Calculated values of band gaps for 10 crystals of space group Cm that contain selenium follow. Method: LDA. Program: GPAW 26.7.0. Before these calculations, each structure was relaxed with PBEsol. The column of mean atomic mass comes from the chemical formula alone.

```
crystal       mean atomic mass (u)  band gap (eV)
Pb4TeSe2S                      143          0.262
Sb4Te3SeS2                     101          0.000
Ge2Bi2Se5                      106          0.307
Ge2BiSbSe5                      97          0.177
Ge4Sn2Te3Se3                    96          0.232
CdCoSe2                         82          0.000
Na2MgSnSe3S                     57          0.808
Cd7HgSe8                       101          0.178
Bi3SbTe4Se2                    142          0.257
Hg2SeS                         128          0.000
```

Across these crystals, the mean atomic mass does not follow the band gap in any clear way. Caveat: makeability is not tested here, and some of these crystals exist only on paper.